### Crystals of four elements and their minimum optical phonon frequency, elastic constant C11 and elastic constant C12

The minimum optical phonon frequency, elastic constant C11 and elastic constant C12 shown here for 9 crystals of four elements were obtained by calculation, with MACE-MPA-0+D3(BJ) as the method and MACE 0.3.16 as the program.

| crystal | min. optical phonon at Γ (cm⁻¹) | C11 (GPa) | C12 (GPa) |
|---|---|---|---|
| Mg4NbAlO8 (I-4) | 98 | 100.0 | 85.3 |
| RbNaSeO4 (P-3m1) | -39 | 52.1 | 24.1 |
| Cs2Zn3SeN2 (P6/mmm) | -99 | 60.9 | 62.5 |
| K2Hg2SbP (P-6m2) | -37 | 82.3 | 44.7 |
| GaSbI3Cl3 (P3) | 40 | 23.2 | 9.8 |
| SiPbAsP (R3m) | 12 | 63.6 | 30.0 |
| ScAlBi2O6 (P-6m2) | 51 | 173.7 | 121.8 |
| Hf2BrN2Cl (R3m) | 87 | 172.0 | 91.3 |
| MgZnFeH6 (F-43m) | 101 | 205.9 | 92.9 |

No crystal in the table exceeds MgZnFeH6 in minimum optical phonon frequency, which reaches 101 cm⁻¹ there, and none falls below Cs2Zn3SeN2, at -99 cm⁻¹. As a rule, though not a strict one, the crystals with a higher elastic constant C11 are also those with a higher minimum optical phonon frequency. One exception is Cs2Zn3SeN2 compared with GaSbI3Cl3. Although the elastic constant C11 of Cs2Zn3SeN2 is higher, at 60.9 GPa against 23.2 GPa, its minimum optical phonon frequency of -99 cm⁻¹ is lower than the 40 cm⁻¹ of GaSbI3Cl3. Another case runs against the tendency. ScAlBi2O6 has a higher elastic constant C11 than Mg4NbAlO8, 173.7 GPa compared with 100.0 GPa, but its minimum optical phonon frequency of 51 cm⁻¹ is lower than the 98 cm⁻¹ found for Mg4NbAlO8.

One point about the table: negative values are the usual way of writing imaginary frequencies, and their presence means the structure is not stable in this form.